The table below gives density of states near the Fermi level, formation energy and volume per atom for 15 crystals of space group P3m1, calculated with LDA using VASP 6.6.1. The column with the mean atomic mass was not calculated. It is simply worked out from the chemical formula. Expect volumes from LDA to be slightly below measured ones, and densities slightly above.

| crystal | mean atomic mass (u) | DOS within 0.2 eV of the Fermi level (states/eV per atom) | formation energy (eV/atom) | volume per atom (Å³) |
|---|---|---|---|---|
| GaInSb2 | 107.0 | 0.0 | -0.0716 | 30.7 |
| AlB3SbN3 | 27.9 | 0.1 | -0.7334 | 9.5 |
| Ge3Pb | 106.3 | 0.2 | 0.2089 | 26.2 |
| Al3NiCu | 40.6 | 0.2 | -0.4658 | 13.6 |
| ZrWN | 96.4 | 0.3 | -0.9239 | 13.5 |
| TaNbC | 95.3 | 0.3 | -0.5847 | 13.5 |
| Ni2AuPtSi2 | 94.3 | 0.4 | -0.3711 | 13.5 |
| Ni2PtIrSi2 | 93.5 | 0.4 | -0.5312 | 12.7 |
| HfTaCrN3 | 75.6 | 0.4 | -1.3959 | 9.8 |
| TaWMo3As5 | 102.7 | 0.5 | -0.2909 | 15.9 |
| CuSbSe2 | 85.8 | 0.5 | 0.0077 | 24.3 |
| Ti3Nb3C4 | 47.0 | 0.6 | -0.5955 | 12.3 |
| CuHgO2 | 74.0 | 0.8 | -0.4792 | 13.2 |
| MgCu3O4 | 34.9 | 0.9 | -1.2335 | 10.9 |
| Co2NiSn2 | 82.8 | 0.9 | -0.1134 | 14.6 |

GaInSb2 has the largest volume per atom in the table, at 30.7 Å³. The smallest volume per atom belongs to AlB3SbN3, at 9.5 Å³. As a rule, the volume per atom is larger where the formation energy is higher. This is a tendency, not a strict law. Compare Ni2PtIrSi2 with ZrWN. Although Ni2PtIrSi2 has the higher formation energy (-0.5312 eV/atom, against -0.9239 eV/atom), its volume per atom of 12.7 Å³ is smaller than the 13.5 Å³ of ZrWN.